Here we look at 6 point defects in crystals that contain zirconium. For each one, the maximum gap near the Fermi level and maximum atomic spin moment were computed with PBE, using CP2K, and the results are collected in the table. Before these calculations, the crystal structures had been relaxed with a different method, PBEsol.

| crystal | crystal structure | defect | max. gap near the Fermi level (eV) | max. spin moment of an atom (μB) |
|---|---|---|---|---|
| BaZrO3 | cubic perovskite | V-doped, cell of 40 atoms | 1.5 | 1.03 |
| ZrHfTi2O8 | Pm | H interstitial, cell of 25 atoms | 2.9 | 0.37 |
| ZrHfO4 | P-4m2 | 12.5% Bi | 3.0 | 0.21 |
| Zr2HfTiO8 | I-4 | 25% Lu | 3.4 | 0.12 |
| Zr3HfO8 | Pmm2 | F interstitial, cell of 25 atoms | 3.9 | 0.10 |
| Zr3GeO8 | I-42m | Zr vacancy (8-fold site), cell of 47 atoms | 4.1 | 0.00 |

Scanning the maximum gap near the Fermi level column, you will find the largest value for the Zr vacancy in Zr3GeO8, at 4.1 eV, and the smallest for V-doped BaZrO3, at 1.5 eV. In this table, maximum gap near the Fermi level and maximum atomic spin moment put the crystals in exactly opposite order.